The following data cover 8 films that contain nitrogen. For each crystal they give the minimum direct gap and ionisation energy, calculated with rSCAN in VASP. The atomic positions and cell shapes had been optimised with PBEsol in advance.

```
crystal              crystal structure                    film  minimum direct gap (eV)  ionisation energy (eV)
Al2PN(11-20)                       R3m                   5.2 Å                     1.10                    5.46
GaAlN2(110)                     P4/mmm                   4.1 Å                     2.42                    4.61
Sc2Ga5In3N10(11-20)                  –  8 Å, Sc at the surface                     1.71                    4.56
RbC2N3(010)                       Pbcm                   9.8 Å                     4.86                    6.49
ScInN2(110)                     P4/mmm                   4.6 Å                     0.87                    3.95
BN(110)                    zinc blende                  10.2 Å                     3.65                    6.95
AlN(10-10)                    wurtzite                   5.4 Å                     3.08                    5.99
Ga5In3Bi2N10(11-20)                  –  8 Å, Bi at the surface                     1.75                    4.91
```

The data show a tendency for the ionisation energy and the minimum direct gap to move together. A crystal with a higher ionisation energy mostly has a larger minimum direct gap. The trend does not hold for Al2PN(11-20) relative to GaAlN2(110). The ionisation energy is higher for Al2PN(11-20) (5.46 eV) than for GaAlN2(110) (4.61 eV). The minimum direct gap of Al2PN(11-20) (1.10 eV) is nonetheless smaller than that of GaAlN2(110) (2.42 eV). BN(110) shows the highest ionisation energy in the table, with 6.95 eV. ScInN2(110) lies at the other end, with 3.95 eV. Crystals that contain indium number 3 in this table. Their mean ionisation energy is 4.47 eV, compared with 5.90 eV for the others.